We ran MS2 calculations in VASP on 14 crystals that contain ruthenium, and the table shows the resulting degree of spin polarisation near the Fermi level, net spin moment per atom and density of states near the Fermi level. The geometries were taken from an earlier relaxation with PBEsol. Note on the columns: the mean atomic mass follows from the formula alone and does not depend on the calculations.

```
crystal     structure  degree of spin polarisation (%)  mean atomic mass (u)  net moment per atom (μB)  DOS within 0.2 eV of the Fermi level (states/eV per atom)
Co3Au3Ru2        P4mm                            32.89                121.23                      1.07                                                       0.92
CoNiPtRu         Pmmm                             0.31                103.44                      1.13                                                       1.02
FeRu           P4/nmm                             4.31                 78.46                      1.12                                                       0.95
FeRu        CsCl type                            19.01                 78.46                      1.32                                                       0.98
FeRu             R-3m                             3.38                 78.46                      1.03                                                       0.95
MnGa2Ru        P4/mmm                            24.24                 73.86                      0.69                                                       0.44
CoPtRu2Si4         Pm                            11.20                 71.06                      0.03                                                       0.20
ZrRuPb2O6        Amm2                            86.62                 70.27                      0.20                                                       0.20
Co3Ni3Ru2       P-4m2                             0.46                 69.38                      1.19                                                       0.82
Co3Cu2Ru         Pmmm                            40.28                 67.49                      0.98                                                       0.81
Co3Ni2Ru         Pmmm                            16.53                 65.88                      1.06                                                       0.93
Ba2TaRuO6      P4/mmm                            70.64                 65.27                      0.11                                                       0.21
La2AlRuO6        I4/m                            96.78                 50.19                      0.10                                                       0.34
AlRuSb2O6        C2/m                            65.23                 46.76                      0.10                                                       0.22
```

The largest net spin moment per atom in the table belongs to FeRu (CsCl type) (1.32 μB), and the smallest to CoPtRu2Si4 (0.03 μB). On the whole, the density of states near the Fermi level follows the net spin moment per atom: where the net spin moment per atom is larger, the density of states near the Fermi level tends to be higher too. Co3Ni3Ru2 and FeRu (R-3m) break the pattern: Co3Ni3Ru2 has the larger net spin moment per atom of the two (1.19 μB versus 1.03 μB), and still its density of states near the Fermi level (0.82 states/eV per atom) is lower than that of FeRu (R-3m) (0.95 states/eV per atom). A further exception is found in ZrRuPb2O6 and La2AlRuO6, where ZrRuPb2O6 has the larger net spin moment per atom of the two (0.20 μB versus 0.10 μB) while its density of states near the Fermi level (0.20 states/eV per atom) is lower than that of La2AlRuO6 (0.34 states/eV per atom). The 4 crystals that contain oxygen have a mean net spin moment per atom of 0.13 μB, while the others average 0.96 μB.